The table lists the band gaps of 13 crystals that contain tellurium, calculated with HSE06 in VASP. Before the calculations, each structure was relaxed using r2SCAN. No calculation is needed for the mean atomic mass, since the formula determines it.

| crystal | band gap (eV) | mean atomic mass (u) |
|---|---|---|
| SrTe2O6 (Cmcm) | 3.258 | 48.8 |
| InCu2BTe4 (I-4) | 1.573 | 95.4 |
| PbTe (NiAs type) | 0.419 | 167.4 |
| ZnSn3Te4 (P4/mmm) | 0.000 | 116.5 |
| Cd2HgTe2Se (P3m1) | 0.449 | 126.6 |
| SnPb4Te5 (R-3m) | 0.984 | 158.6 |
| Mn3TeO6 (R-3) | 2.006 | 38.8 |
| Pb4Te2SeS (P4/mmm) | 0.512 | 149.4 |
| ZnCu2GeTeSe3 (P1) | 0.974 | 78.7 |
| MgCdTe2 (P-4m2) | 2.306 | 98.0 |
| Cu2HgSiTe4 (Pmn2_1) | 0.946 | 108.3 |
| ZnBeTeSe (Pmm2) | 2.338 | 70.2 |
| Hg6Te5Se (Cmmm) | 0.000 | 160.0 |

The band gap and the mean atomic mass tend to move in opposite directions: a larger band gap usually comes with a lower mean atomic mass. The tendency does not hold for SnPb4Te5 and ZnSn3Te4. Although SnPb4Te5 has a larger band gap (0.984 eV against 0.000 eV), its mean atomic mass of 158.6 u is higher than the 116.5 u of ZnSn3Te4.

The same happens with MgCdTe2 and ZnCu2GeTeSe3: MgCdTe2 has the larger band gap, 2.306 eV versus 0.974 eV, while its mean atomic mass, 98.0 u, is higher than that of ZnCu2GeTeSe3, 78.7 u. Averaged over the 3 crystals that contain mercury, the band gap is 0.465 eV. For the rest it is 1.437 eV.